**Comparing density and volume per atom across crystals of three elements**

In this section we compare 17 crystals of three elements. With r2SCAN in VASP 6.6.1, we calculate their density and volume per atom, which the table lists.

```
crystal,structure,density (g/cm³),volume per atom (Å³)
Si3GeO8,C2/m,4.827,8.166
GaInO3,P6_3/mmc,6.667,11.583
Sr3Ga2O6,I4/mmm,5.494,13.691
Al7Ni5Pt2,P2/m,8.274,12.508
HfSnS4,Cmmm,5.159,22.825
Zn2Co3O8,P6_3mc,5.676,9.802
Nb6AlPb,Pm-3,8.997,18.263
ZrHfO,P2/m,10.128,15.614
NaBiTe2,P3m1,4.912,41.173
CaZrO3,Cmcm,4.530,13.145
La2Se2S,P-6m2,4.450,34.917
Mo2Si3Ge,Aem2,6.997,13.796
Zr3AlC2,P6_3/mmc,5.616,16.000
AlBN2,P3m1,3.325,8.217
Fe3Ni4Ir2,Fmm2,12.061,12.035
SrAl2Se4,Cccm,4.003,27.110
Co2SiGe,P2_1,8.065,11.251
```

NaBiTe2 has the largest volume per atom in the table (41.173 Å³), and Si3GeO8 has the smallest volume per atom (8.166 Å³). The density does not follow the volume per atom in any clear way here. A crystal's density equals its mean atomic mass over its volume per atom. The factor 1.6605 converts u per Å³ into g/cm³.